## Sheets that contain tungsten compared by minimum direct gap, layer spacing and energy above the bulk

We calculate the minimum direct gap, layer spacing and energy above the bulk of 7 sheets that contain tungsten with r2SCAN+rVV10, using VASP 6.6.1, and collect the results in the table below.

```
crystal       form  minimum direct gap (eV)  layer spacing (Å)  energy above the bulk (J/m²)
WSeS      2 layers                    1.218               6.45                          0.42
WMoTe3Se  2 layers                    1.229               7.14                          0.35
WS2       2 layers                    1.953               6.27                          0.39
W2Te3S    2 layers                    1.141               7.20                          0.33
WTe2      4 layers                    1.085               7.13                          0.38
WSe2      3 layers                    1.595               6.60                          0.37
WMoSe2S2  2 layers                    1.043               6.43                          0.41
```

With 0.42 J/m², WSeS tops the table in energy above the bulk, and W2Te3S comes last with 0.33 J/m². The energy above the bulk mostly decreases as the layer spacing increases: a larger layer spacing usually comes with a lower energy above the bulk.

The tendency does not hold for WSeS and WS2. With a layer spacing of 6.45 Å, WSeS exceeds WS2 (6.27 Å) in this respect, but its energy above the bulk of 0.42 J/m² is higher than that of WS2, which is 0.39 J/m². Crystals that contain tellurium, 3 in number, reach a mean energy above the bulk of 0.35 J/m², while the others reach 0.40 J/m².